### Point defects in crystals that contain silicon: calculated maximum shift of a host atom and defect formation energy

In the following table you will find 11 point defects in crystals that contain silicon together with their maximum shift of a host atom and defect formation energy. All of these numbers were calculated with MACE-MPA-0 in MACE.

```
crystal	crystal structure	defect	max. shift of a host atom (Å)	defect formation energy (eV)
Si3GeO8	P2/m	Si-on-Ge antisite, cell of 48 atoms	0.09	-3.1
Si7Sn	P-43m	Si-on-Sn antisite, cell of 32 atoms	0.17	0.0
HfTiSi4	Amm2	Ti vacancy, cell of 29 atoms	0.16	3.3
YScSi2O7	C2	O vacancy (site 3 of 4), cell of 32 atoms	0.37	6.0
HfSiS	P4/nmm	Si interstitial, −1% biaxial strain in the (001) plane, cell of 25 atoms	0.29	3.6
GeSiC2	P3m1	C vacancy (next to 4 Ge), cell of 31 atoms	0.10	1.3
TiTaSi4	Amm2	Ta vacancy, cell of 29 atoms	0.21	2.3
SiGe5N8	Pm	N vacancy (site 4 of 8), cell of 27 atoms	0.13	2.0
Si5PbC6	P3m1	Cu interstitial, cell of 37 atoms	0.15	3.2
WMoSi4	P4/mmm	Si vacancy (next to 1 Mo, 5 Si and 4 W), cell of 23 atoms	0.09	2.2
Si2N2O	Cmc2_1	N vacancy, cell of 39 atoms	0.17	4.8
```

The mean maximum shift of a host atom is 0.11 Å for the 3 crystals that contain germanium and 0.20 Å for all other crystals here. Crystals with a larger maximum shift of a host atom mostly have a higher defect formation energy as well. Compare the Si-on-Sn antisite in Si7Sn with the Si vacancy in WMoSi4. Although the Si-on-Sn antisite in Si7Sn has the larger maximum shift of a host atom, 0.17 Å against 0.09 Å, its defect formation energy of 0.0 eV is lower than that of the Si vacancy in WMoSi4, 2.2 eV. I treat the defects as neutral and give their energies for exchange of atoms with the pure elements.